The table below lists the electron affinity, ionisation energy and band gap of 7 films with (001) faces, calculated with PBE in GPAW. Prior to these calculations, all structures were relaxed with PBEsol.

| crystal | crystal structure | film | electron affinity (eV) | ionisation energy (eV) | band gap (eV) |
|---|---|---|---|---|---|
| GaN(001) | rock salt | 12.7 Å | 4.41 | 4.679 | 0.266 |
| Li3Cu2I5(001) | – | 15 Å, Cu at the surface | 3.87 | 4.304 | 0.435 |
| Sb2O3(001) | Pccn | 5.4 Å | 5.15 | 5.698 | 0.552 |
| Si(001) | C2/m | 14.1 Å, H-capped | 3.84 | 4.679 | 0.839 |
| Li4NF(001) | I4_1/a | 7.4 Å | 1.54 | 2.440 | 0.902 |
| RbSO2F(001) | P2_1/m | 13.6 Å | 1.95 | 6.037 | 4.085 |
| CO2(001) | P4_12_12 | 4.2 Å | 3.32 | 8.732 | 5.410 |

The largest band gap in the table belongs to CO2(001) (5.410 eV), the smallest to GaN(001) (0.266 eV). In general, the electron affinity is smaller where the band gap is larger, with some exceptions.

One departure from the trend concerns CO2(001) and Li4NF(001). With a band gap of 5.410 eV, CO2(001) lies above Li4NF(001) at 0.902 eV, but its electron affinity, 3.32 eV, is larger than that of Li4NF(001), 1.54 eV. The mean band gap is 3.349 eV for the 3 crystals that contain oxygen and 0.611 eV for all other crystals in the table.